We calculated the longitudinal speed of sound, transverse speed of sound, Young's modulus and volume per atom of 7 crystals that contain cadmium with PBEsol. The calculations used the unnamed code. The table gives the results.

<table>
<tr><th>crystal</th><th>structure</th><th>longitudinal speed of sound (km/s)</th><th>transverse speed of sound (km/s)</th><th>Young's modulus (GPa)</th><th>volume per atom (Å³)</th></tr>
<tr><td>Zn2Cd4Te3S3</td><td>C2</td><td>3.8</td><td>1.840</td><td>49.4</td><td>27.049</td></tr>
<tr><td>Cd5HgTe6</td><td>P3m1</td><td>3.1</td><td>1.488</td><td>36.9</td><td>34.242</td></tr>
<tr><td>CdTe</td><td>zinc blende</td><td>3.2</td><td>1.558</td><td>38.1</td><td>34.159</td></tr>
<tr><td>AlGaCdSe4</td><td>I-4</td><td>3.6</td><td>2.032</td><td>51.7</td><td>25.210</td></tr>
<tr><td>Cd4SeS3</td><td>P3m1</td><td>4.0</td><td>1.821</td><td>46.1</td><td>25.522</td></tr>
<tr><td>Al4CdAs4Se</td><td>R3m</td><td>5.2</td><td>2.815</td><td>85.7</td><td>23.711</td></tr>
<tr><td>CdHgS2</td><td>Cm</td><td>3.6</td><td>1.635</td><td>45.9</td><td>25.031</td></tr>
</table>

For volume per atom, Cd5HgTe6 stands at the top with 34.242 Å³. Al4CdAs4Se stands at the bottom with 23.711 Å³. Young's modulus and volume per atom mostly run in opposite directions. A higher Young's modulus usually comes with a smaller volume per atom. Zn2Cd4Te3S3 and CdHgS2 go against this trend. The Young's modulus of Zn2Cd4Te3S3 is higher (49.4 GPa against 45.9 GPa). Yet its volume per atom is larger: 27.049 Å³ against 25.031 Å³.